# Computed band gaps of crystals of space group Cm

We calculate the band gaps of 10 crystals of space group Cm with LDA in VASP 6.6.1 and collect the values in the table below. A relaxation with r2SCAN provides the crystal structures used here. We obtain the mean atomic mass from the formula, not from the calculations.

```
crystal      band gap (eV)  mean atomic mass (u)
Zn3Al2SnO8            1.75                    35
AlBAs2                0.40                    47
SiSn                  0.00                    73
TaNb3As2P2            0.00                    84
CuAg2C3S3N3           1.85                    38
Hf4TeSe2S5            0.00                    97
InBAs2                0.00                    69
La2C2SO               2.07                    58
GaBAs2                0.21                    58
BaSrSb2O6             0.85                    56
```

A higher mean atomic mass tends to go with a smaller band gap. La2C2SO and AlBAs2 go against this tendency: La2C2SO has the higher mean atomic mass (58 u against 47 u), yet its band gap is larger (2.07 eV against 0.40 eV).